The following table gives calculated values for the minimum direct gap, density and volume per atom of 7 crystals that contain oxygen. All values come from HISS+SOC calculations performed in the unnamed code.

| crystal | minimum direct gap (eV) | density (g/cm³) | volume per atom (Å³) |
|---|---|---|---|
| SiSn3O8 (Cmmm) | 4.80 | 6.7 | 10.6 |
| BaO (P6_3/mmc) | 4.08 | 5.2 | 24.5 |
| MgAs2O6 (C2/m) | 6.25 | 4.0 | 12.3 |
| SrO (rock salt) | 5.59 | 5.1 | 16.9 |
| BeO (rock salt) | 12.27 | 3.6 | 5.8 |
| GeSn3O8 (Cmmm) | 4.42 | 7.0 | 11.1 |
| PbO (rock salt) | 0.16 | 10.7 | 17.3 |

A higher density is usually accompanied by a smaller minimum direct gap in this table. Not every pair follows the trend. SiSn3O8, whose density is higher than that of BaO (6.7 g/cm³ versus 5.2 g/cm³), has a minimum direct gap of 4.80 eV, which is larger than the 4.08 eV found for BaO. The extremes of the minimum direct gap in this set are BeO, at 12.27 eV, and PbO, at 0.16 eV, the former being the largest and the latter the smallest.